This table holds calculated minimum direct gaps for 13 crystals that contain calcium. The method is r2SCAN+rVV10, and the program is VASP. The geometries come from an earlier relaxation with r2SCAN, not from the method used for the values. Mean atomic mass comes straight from the formula, not from the calculations.

| crystal | structure | minimum direct gap (eV) | mean atomic mass (u) |
|---|---|---|---|
| Ca2NF | P-3m1 | 1.821 | 28.3 |
| Ca6GeO8 | Fm-3m | 3.140 | 29.4 |
| SrCaHf2O6 | P4mm | 4.612 | 58.1 |
| CaSn2PbO6 | Fm-3m | 2.393 | 58.1 |
| CaNbVO6 | Cm | 2.887 | 31.1 |
| SrCaTi2O6 | P4mm | 2.657 | 31.9 |
| SrCaZrHfO6 | F-43m | 4.051 | 49.3 |
| SrCaZr2O6 | P4mm | 4.145 | 40.6 |
| SrCaTi2O6 | Imm2 | 2.601 | 31.9 |
| CaZrNi2Sb2 | R3m | 0.866 | 82.0 |
| SrCaZr2O6 | Imm2 | 4.283 | 40.6 |
| CaAg2O2 | I4_1/amd | 1.618 | 57.6 |
| CaMoO4 | I4_1/a | 3.768 | 33.3 |

The minimum direct gap and the mean atomic mass vary here without any clear connection. The minimum direct gap ranges from 0.866 eV for CaZrNi2Sb2 up to 4.612 eV for SrCaHf2O6.